## Films that contain iridium compared by surface energy, work function and density of states near the Fermi level

GPAW calculations at the PBEsol level gave the surface energy, work function and density of states near the Fermi level of the 7 films that contain iridium listed here.

```
crystal       crystal structure    film  surface energy (J/m²)  work function (eV)  DOS within 0.2 eV of the Fermi level (states/eV per atom)
IrRe3(100)               I4/mmm   5.8 Å                  4.093                5.08                                                       1.32
PtIr(11-20)                R-3m   6.9 Å                  2.687                5.21                                                       1.65
CuIr(110)                P4/mmm   7.5 Å                  2.458                5.28                                                       1.68
PdIrSi2(010)             Pmn2_1  10.8 Å                  2.425                4.98                                                       0.55
NiIrSi2(110)               Pmm2   6.7 Å                  1.360                4.91                                                       0.41
RhIrO4(010)                Cmmm   9.5 Å                  1.329                6.16                                                       0.69
IrSn2(111)             fluorite   3.7 Å                  0.902                4.34                                                       0.40
```

Where the surface energy is higher, the density of states near the Fermi level is mostly higher as well. One exception: IrRe3(100) has a higher surface energy than CuIr(110) (4.093 J/m² against 2.458 J/m²), while its density of states near the Fermi level is lower (1.32 states/eV per atom against 1.68 states/eV per atom). CuIr(110) and PdIrSi2(010) have nearly the same surface energy (2.458 J/m² and 2.425 J/m²) but clearly different density of states near the Fermi level: 1.68 states/eV per atom against 0.55 states/eV per atom.